# Calculated Young's modulus, transverse speed of sound and Poisson's ratio for crystals that contain germanium

Calculated Young's modulus, transverse speed of sound and Poisson's ratio of 18 crystals that contain germanium. Method PET-OMat-S, program UPET.

| crystal | structure | Young's modulus (GPa) | transverse speed of sound (km/s) | Poisson's ratio |
|---|---|---|---|---|
| CuGe2Te2Se | Imm2 | 40 | 1.6 | 0.28 |
| NiGe2 | fluorite | 68 | 1.8 | 0.40 |
| BeCu2GeTeSe3 | P1 | 76 | 2.3 | 0.29 |
| Pd4Ge2SnPb | Pm | 91 | 1.8 | 0.35 |
| Pd4Si3Ge | Pm | 130 | 2.5 | 0.34 |
| Co2PdPtGe4 | Pm | 144 | 2.4 | 0.33 |
| TiVSiGe | Cm | 155 | 3.2 | 0.31 |
| FeCoRuGe | F-43m | 158 | 2.5 | 0.37 |
| TmFe2SiGe | I4mm | 169 | 2.8 | 0.29 |
| Ni2PtIrSi2Ge2 | Pm | 178 | 2.6 | 0.31 |
| HfTi3Si4Ge4 | C2 | 209 | 3.7 | 0.21 |
| Ti3Nb3SiGe2 | P-62m | 216 | 3.6 | 0.27 |
| Ni3Ge | Cu3Au type | 228 | 3.1 | 0.30 |
| VMoGe4 | Cmme | 265 | 3.7 | 0.20 |
| WSi2GeO8 | Pmmm | 298 | 4.3 | 0.28 |
| ZrCo6Si5Ge | P6mm | 300 | 4.2 | 0.24 |
| NbW2Si5Ge | Cm | 344 | 4.1 | 0.20 |
| SiGe5N8 | F-43m | 409 | 5.3 | 0.19 |

Poisson's ratio tends to fall as transverse speed of sound rises in this table. An exception is Pd4Si3Ge: its transverse speed of sound is higher than that of CuGe2Te2Se (2.5 km/s against 1.6 km/s), yet its Poisson's ratio is higher (0.34 against 0.28). The same holds for WSi2GeO8 against HfTi3Si4Ge4, where the transverse speed of sound is higher for WSi2GeO8 (4.3 km/s against 3.7 km/s) while the Poisson's ratio is higher (0.28 against 0.21). 3 crystals contain palladium. Their mean Poisson's ratio is 0.34, that of the others 0.28.